Values of minimum optical phonon frequency and elastic constant C12 were computed with MACE-MPA-0 in MACE for 16 crystals of space group P3m1. They are listed below.

| crystal | min. optical phonon at Γ (cm⁻¹) | C12 (GPa) |
|---|---|---|
| Ti2TaSiC2 | 63.70 | 138 |
| PtSnPbC | 14.61 | 44 |
| Mg3Cd3SeS5 | 27.08 | 41 |
| In6AsP5 | 31.77 | 48 |
| TiTa2Co8Mo | 72.38 | 152 |
| TiSnS | 43.66 | 34 |
| NiCuIr | 96.15 | 182 |
| AlGa2BAs2N2 | 54.75 | 58 |
| Ni2Pd5Si2Ge2 | 29.30 | 137 |
| CrWMoN3 | 118.17 | 293 |
| MnFe2NiGe2 | 93.37 | 107 |
| MgCd2CuO4 | 34.94 | 79 |
| Si11Sn | 50.08 | 54 |
| Hg6TeSe3S2 | 15.34 | 34 |
| GaIn2SbN4 | 40.41 | 85 |
| MgZnCdTe3 | 30.62 | 28 |

A higher minimum optical phonon frequency usually goes together with a higher elastic constant C12 in this table. This does not hold for TiSnS and Ni2Pd5Si2Ge2: TiSnS has the higher minimum optical phonon frequency of the two, 43.66 cm⁻¹ compared with 29.30 cm⁻¹, while its elastic constant C12 of 34 GPa is lower than the 137 GPa of Ni2Pd5Si2Ge2. Averaged over the 3 crystals that contain sulfur, the elastic constant C12 is 36 GPa, compared with 108 GPa for the remaining crystals.